**Calculated defect formation energy and maximum gap near the Fermi level of point defects in crystals that contain germanium**

Calculations with GPAW at the LDA level have now been completed for 9 point defects in crystals that contain germanium, and the table gives their defect formation energy and maximum gap near the Fermi level.

| crystal | crystal structure | defect | defect formation energy (eV) | max. gap near the Fermi level (eV) |
|---|---|---|---|---|
| Si3Ge3N8 | P-6 | Si-on-Ge antisite, cell of 28 atoms | -2.5 | 3.4 |
| Si3GeO8 | C2 | Ge-on-Si antisite (site 2 of 2), cell of 24 atoms | 3.6 | 4.3 |
| SiGe4 | C2/m | Si-on-Ge antisite (site 2 of 4), cell of 30 atoms | 0.1 | 0.4 |
| SiGeSn2O8 | Cmm2 | O vacancy (site 3 of 4), cell of 23 atoms | 4.5 | 1.5 |
| Si9Ge3N16 | P1 | N vacancy (site 7 of 16), cell of 27 atoms | 4.9 | 1.7 |
| GeSnO4 | Cmmm | O vacancy (next to 1 Ge and 2 Sn), cell of 23 atoms | 4.4 | 1.5 |
| Si5Ge | C2/m | Ge vacancy, cell of 23 atoms | 3.1 | 0.4 |
| Ge3N4 | P6_3/m | N vacancy (site 2 of 2), cell of 27 atoms | 2.7 | 1.5 |
| SiGeN2O | Cc | Ge-on-Si antisite, cell of 30 atoms | 2.9 | 3.8 |

The highest defect formation energy in the table belongs to the N vacancy in Si9Ge3N16, at 4.9 eV, and the lowest to the Si-on-Ge antisite in Si3Ge3N8, at -2.5 eV. Here, maximum gap near the Fermi level seems unrelated to defect formation energy. On average, the defect formation energy comes to 3.9 eV for the 4 crystals that contain oxygen, against 1.7 eV for the rest.